**Minimum direct gaps in crystals that contain arsenic, computed values**

Calculated values only: minimum direct gaps of 7 crystals that contain arsenic, obtained with VASP at the PBE level. Geometries come from an earlier relaxation with LDA. Mean atomic masses come from the formulas, not from the calculations.

```
crystal   structure  minimum direct gap (eV)  mean atomic mass (u)
Cs2YAsSe      P-6m2                      0.2                   102
PdAs2          C2/c                      0.5                    85
In2AsP         P3m1                      0.2                    84
AlBAs2          R3m                      0.7                    47
InAsO4         Cmcm                      2.1                    42
Al2AsP         P3m1                      1.8                    40
LiAsO3          R-3                      4.0                    26
```

Sorting by minimum direct gap puts the crystals roughly, but not strictly, in order of falling mean atomic mass. Compare PdAs2 with In2AsP. The minimum direct gap of PdAs2 is 0.5 eV, that of In2AsP 0.2 eV, and yet the mean atomic mass of PdAs2 (85 u) is higher than that of In2AsP (84 u).